Computed ionisation energy, surface energy, mean nearest-neighbour distance and electron affinity for films that contain nitrogen

What we had here were 16 films that contain nitrogen, and for each of them we calculated the ionisation energy, surface energy, mean nearest-neighbour distance and electron affinity with PBEsol, using the unnamed code.

| crystal | crystal structure | film | ionisation energy (eV) | surface energy (J/m²) | mean nearest-neighbour distance (Å) | electron affinity (eV) |
|---|---|---|---|---|---|---|
| AcN(10-10) | wurtzite | 11.0 Å | 1.978 | 0.8 | 2.41 | 1.957 |
| ScInN2(110) | P4/mmm | 4.5 Å | 3.871 | 1.0 | 2.18 | 3.803 |
| Sc2InN3(10-10) | P-3m1 | 14.0 Å | 3.742 | 2.9 | 2.14 | 3.404 |
| GaIn3AsN3(11-20) | P3m1 | 5.4 Å | 4.823 | 0.8 | 2.11 | 4.704 |
| InN(10-10) | wurtzite | 12.3 Å | 5.184 | 1.4 | 2.11 | 4.963 |
| Li5NCl2(11-20) | R-3m | 5.4 Å | 3.173 | 0.5 | 2.09 | 1.549 |
| Sc4AlN5(100) | I4/m | 10.4 Å | 3.718 | 1.8 | 2.09 | 3.221 |
| Sc3AlN4(11-20) | R-3m | 7.7 Å | 3.378 | 2.9 | 2.07 | 3.234 |
| MgZn2N2(10-11) | P-3m1 | 12.8 Å | 4.014 | 1.1 | 2.06 | 3.677 |
| Mg3N2(11-20) | R-3c | 5.4 Å | 2.948 | 1.6 | 2.02 | 2.702 |
| YAl4N5(100) | C2/m | 17.4 Å | 5.103 | 2.7 | 1.99 | 5.011 |
| GeSn2N4(010) | P2_1/m | 8.3 Å | 5.727 | 1.7 | 1.90 | 5.585 |
| GaN(10-10) | wurtzite | 8.3 Å | 5.746 | 1.8 | 1.87 | 4.111 |
| AlGa2N3(100) | Imm2 | 6.3 Å | 5.833 | 2.1 | 1.85 | 3.920 |
| ZnAlNO(100) | Pca2_1 | 5.5 Å | 5.548 | 1.4 | 1.79 | 3.431 |
| AlB2PN2(100) | Imm2 | 5.1 Å | 5.242 | 1.5 | 1.55 | 4.594 |

For electron affinity, the range ran from 1.549 eV for Li5NCl2(11-20) up to 5.585 eV for GeSn2N4(010). We saw electron affinity follow ionisation energy in the main, so that a higher ionisation energy usually went with a larger electron affinity. Take AlGa2N3(100) and YAl4N5(100). AlGa2N3(100) had a higher ionisation energy (5.833 eV vs. 5.103 eV) but a smaller electron affinity (3.920 eV vs. 5.011 eV), which went against the trend. The ionisation energy alone did not settle the electron affinity. GeSn2N4(010) at 5.727 eV and AlGa2N3(100) at 5.833 eV were close in ionisation energy, yet their electron affinities were 5.585 eV and 3.920 eV.